### Films with (10-10) faces: work function and density of states near the Fermi level

In the following table, 6 films with (10-10) faces are compared by their work function and density of states near the Fermi level. These values come from calculations with LDA in CP2K. A separate method, PBE, was used to relax the crystal structures before these calculations were made.

\begin{tabular}{lrrrr}
\hline
crystal & crystal structure & film & work function (eV) & DOS within 0.2 eV of the Fermi level (states/eV per atom) \\
\hline
VMoN2(10-10) & P6\_3/mmc & 7.3 Å & 5.09 & 0.486 \\
Zr2CO(10-10) & R-3m & 4.7 Å & 4.13 & 0.704 \\
TiAl3Ni2(10-10) & P-3m1 & 9.7 Å & 4.17 & 0.727 \\
V2AlC(10-10) & P6\_3/mmc & 10.1 Å & 4.03 & 0.821 \\
Ti2O(10-10) & CdI2 type & 15.5 Å & 3.38 & 0.936 \\
Sc2Pb(10-10) & P6\_3/mmc & 17.8 Å & 3.79 & 1.601 \\
\hline
\end{tabular}

Sc2Pb(10-10) has the highest density of states near the Fermi level in the table (1.601 states/eV per atom), while the lowest density of states near the Fermi level belongs to VMoN2(10-10) (0.486 states/eV per atom). When the crystals are compared, those with a larger work function usually show a lower density of states near the Fermi level, though there may be exceptions. An exception is TiAl3Ni2(10-10): its work function is larger than that of Zr2CO(10-10) (4.17 eV against 4.13 eV), yet its density of states near the Fermi level is higher (0.727 states/eV per atom against 0.704 states/eV per atom).